Table of defect formation energy and outward shift of the neighbours for point defects in crystals that contain oxygen

The table below lists defect formation energy and outward shift of the neighbours for 14 point defects in crystals that contain oxygen, calculated with MACE-MPA-0 in MACE 0.3.16.

```
crystal     crystal structure                                             defect  defect formation energy (eV)  mean outward shift of neighbours (Å)
MgCdSiSnO6                 R3                       Mg vacancy, cell of 69 atoms                         6.152                                  0.14
AlCuO2               P6_3/mmc                        O vacancy, cell of 31 atoms                         6.073                                 -0.07
K2TaNbO6                 P4mm         O vacancy (next to 1 Nb), cell of 29 atoms                         4.949                                  0.17
MgZn5O6                    R3          O vacancy (site 4 of 4), cell of 23 atoms                         4.334                                 -0.22
MgZn3O4                  P3m1          O vacancy (site 1 of 4), cell of 31 atoms                         4.320                                 -0.23
In4AsPO10                  P1         In vacancy (site 4 of 4), cell of 31 atoms                         4.123                                  0.13
Ba3HfNb2O9             P4/mmm         Ba vacancy (site 2 of 2), cell of 29 atoms                         2.673                                  0.03
MgZnO2                   P3m1                Zn-on-Mg antisite, cell of 36 atoms                         2.391                                  0.02
HfTi2NbO8                  Cm  Nb-on-Ti antisite (site 1 of 2), cell of 36 atoms                         2.294                                  0.07
CdCu3O4                  P3m1         Cu vacancy (site 3 of 3), cell of 31 atoms                         1.531                                  0.36
AlGa2InO6                  Cm  In-on-Ga antisite (site 2 of 2), cell of 30 atoms                         1.450                                  0.16
Sr3AlO                  Pm-3m                       Al vacancy, cell of 39 atoms                         0.980                                  0.09
ZrHf3O8                 I-42m  Zr-on-Hf antisite (4-fold site), cell of 24 atoms                         0.598                                  0.03
SiGeO4                 I4_1md                Si-on-Ge antisite, cell of 48 atoms                        -2.921                                 -0.08
```

No clear link between outward shift of the neighbours and defect formation energy appears in these data. Of all entries, the Cu vacancy in CdCu3O4 shows the largest outward shift of the neighbours and the O vacancy in MgZn3O4 the smallest: 0.36 Å against -0.23 Å.

Only neutral defects are considered. The atoms involved are exchanged with the pure elements.